Calculated mean nearest-neighbour distance, Debye temperature, shear modulus and bulk modulus of crystals that contain selenium

This table contains mean nearest-neighbour distance, Debye temperature, shear modulus and bulk modulus of 6 crystals that contain selenium, computed at the PBEsol+D3(BJ) level with VASP.

| crystal | structure | mean nearest-neighbour distance (Å) | elastic Debye temperature (K) | shear modulus (GPa) | bulk modulus (GPa) |
|---|---|---|---|---|---|
| Cd4TeSe2S | P-42m | 2.578 | 176.3 | 14.4 | 56.20 |
| InCuSe2 | P-4m2 | 2.426 | 223.1 | 21.6 | 69.52 |
| MgCdHgSe3 | P3m1 | 2.582 | 171.1 | 13.7 | 54.33 |
| ZnCd3Se4 | P-43m | 2.498 | 194.2 | 16.9 | 59.94 |
| InCuSeS | Pmm2 | 2.343 | 246.4 | 23.3 | 75.97 |
| CdSe | wurtzite | 2.609 | 170.3 | 13.5 | 56.95 |

Of the listed crystals, InCuSeS has the highest Debye temperature, at 246.4 K, and CdSe the lowest, at 170.3 K. The order of the crystals by mean nearest-neighbour distance is the exact reverse of their order by Debye temperature.